# Calculated change in volume per atom and maximum gap near the Fermi level of point defects in crystals that contain oxygen

Using VASP 6.6.1 with r2SCAN, we computed the change in volume per atom and maximum gap near the Fermi level of 10 point defects in crystals that contain oxygen, and the table reports the results.

| crystal | crystal structure | defect | change in volume (%) | max. gap near the Fermi level (eV) |
|---|---|---|---|---|
| Ba3Zr2O7 | I4/mmm | 7.14% Cl | 3.9 | 3.768 |
| YVO4 | I4_1/a | Ta-doped, cell of 24 atoms | 1.6 | 3.176 |
| TiO2 | Pnma | 25% Sb | 5.6 | 2.778 |
| Ta2O5 | Cmmm | 20% Cl | 20.1 | 2.743 |
| Si3SnO8 | Cmmm | Sb-doped, cell of 24 atoms | 9.4 | 2.049 |
| Ba4Zr2HfTiO12 | I4mm | 8.33% N | 1.8 | 1.413 |
| HfSnO4 | Pmn2_1 | 12.5% N | 1.6 | 1.221 |
| Bi2SeO2 | I4/mmm | Y-doped, cell of 25 atoms | -0.6 | 1.209 |
| CoCO3 | R-3c | 25% B | -1.3 | 0.982 |
| MgBi2O6 | P4_2/mnm | Hf-doped, cell of 36 atoms | -0.4 | 0.384 |

In general, the change in volume per atom is larger where the maximum gap near the Fermi level is larger, with some exceptions. Ba3Zr2O7 with 7.14% Cl runs against this trend. Its maximum gap near the Fermi level is larger than that of Ta2O5 with 20% Cl (3.768 eV against 2.743 eV), yet its change in volume per atom is smaller (3.9 % against 20.1 %). Although the maximum gap near the Fermi level of TiO2 with 25% Sb (2.778 eV) is close to that of Ta2O5 with 20% Cl (2.743 eV), their changes in volume per atom differ clearly, at 5.6 % and 20.1 %.